Below are 16 crystals of space group P3m1 with their basal-plane product of resistivity and mean free path and Fermi velocity, all computed with PBEsol using VASP 6.6.1. These results say nothing about whether every crystal listed can be made. Some have only been proposed on paper.

<table>
<tr><th>crystal</th><th>basal-plane product of resistivity and mean free path (×10⁻¹⁶ Ω m²)</th><th>mean Fermi velocity (×10⁵ m/s)</th></tr>
<tr><td>HfMoC</td><td>17.30</td><td>2.2</td></tr>
<tr><td>HfWC</td><td>53.64</td><td>2.2</td></tr>
<tr><td>MnFeNiPd</td><td>4.88</td><td>2.7</td></tr>
<tr><td>MnFeNi</td><td>4.29</td><td>2.8</td></tr>
<tr><td>FeCo2Ni</td><td>6.27</td><td>3.0</td></tr>
<tr><td>NbAlN2</td><td>16.92</td><td>3.1</td></tr>
<tr><td>NbCrGe</td><td>12.50</td><td>3.1</td></tr>
<tr><td>ZrNbN</td><td>30.23</td><td>3.3</td></tr>
<tr><td>CuRh</td><td>6.60</td><td>3.4</td></tr>
<tr><td>NiWMo</td><td>6.00</td><td>3.5</td></tr>
<tr><td>NiIr2Ru</td><td>5.29</td><td>3.6</td></tr>
<tr><td>AlRu</td><td>10.67</td><td>3.6</td></tr>
<tr><td>WMoSiGe</td><td>21.83</td><td>4.2</td></tr>
<tr><td>InAuPd2</td><td>9.51</td><td>5.3</td></tr>
<tr><td>AlWAsC</td><td>12.81</td><td>6.6</td></tr>
<tr><td>GaAuPdSn</td><td>9.19</td><td>8.9</td></tr>
</table>

Crystals that contain palladium (3 in the table) average 5.6 ×10⁵ m/s in Fermi velocity, while the others average 3.4 ×10⁵ m/s. No consistent trend links basal-plane product of resistivity and mean free path and Fermi velocity in these data.